### Calculated maximum gap near the Fermi level, defect formation energy and maximum atomic spin moment for niobium vacancies

The table lists maximum gap near the Fermi level, defect formation energy and maximum atomic spin moment for 7 niobium vacancies. All values were calculated with PBE in Quantum ESPRESSO.

```
crystal     crystal structure                        defect  max. gap near the Fermi level (eV)  defect formation energy (eV)  max. spin moment of an atom (μB)
LiNbO3                    R-3  Nb vacancy, cell of 39 atoms                               2.574                        15.820                              0.81
SrLi2Nb2O7               Cmcm  Nb vacancy, cell of 23 atoms                               0.651                        16.459                              0.76
KNbO3                     R3m  Nb vacancy, cell of 34 atoms                               2.062                        16.243                              0.70
Li2NbSbO6                  R3  Nb vacancy, cell of 39 atoms                               1.913                        16.891                              0.59
La3NbO7                  Cmcm  Nb vacancy, cell of 43 atoms                               2.916                        16.448                              0.59
YNbO4                    P2_1  Nb vacancy, cell of 23 atoms                               1.999                        14.308                              0.45
TaNbO5                   C2/m  Nb vacancy, cell of 27 atoms                               1.204                        12.521                              0.28
```

The Nb vacancy in La3NbO7 has the largest maximum gap near the Fermi level in the table, 2.916 eV. The Nb vacancy in SrLi2Nb2O7 has the smallest, 0.651 eV. Across these crystals, maximum gap near the Fermi level does not follow maximum atomic spin moment in any clear way.

Neutral defects only. Exchanged atoms come from or go to the pure elements.